For 9 crystals of space group R3m that contain bromine we calculated mean nearest-neighbour distance and formation energy with PET-OMat-S, using UPET, and collected the results in the table.

```
crystal      mean nearest-neighbour distance (Å)  formation energy (eV/atom)
Y2ZnP2Br2                                   2.58                     -1.1851
NaTiBrN                                     2.40                     -1.0317
NaAgBrCl                                    2.85                     -1.1514
Na2MoBr3Cl3                                 2.56                     -1.2346
Y2CdP2Br2                                   2.69                     -1.1978
GaAgBrN                                     2.19                     -0.1919
Y2HgP2Br2                                   2.72                     -1.1284
CsGeBr3                                     2.86                     -1.2650
MgHgPBr                                     2.53                     -0.4779
```

- In most pairs, the crystal with the higher formation energy has the smaller mean nearest-neighbour distance.
- Compare NaAgBrCl with Na2MoBr3Cl3. With -1.1514 eV/atom, NaAgBrCl has a higher formation energy than Na2MoBr3Cl3 (-1.2346 eV/atom), and still its mean nearest-neighbour distance of 2.85 Å is larger than that of Na2MoBr3Cl3, which is 2.56 Å.
- The formation energy shows no steady trend along Y2ZnP2Br2 -1.1851 eV/atom, Y2CdP2Br2 -1.1978 eV/atom, Y2HgP2Br2 -1.1284 eV/atom, although only one element is replaced, down its group.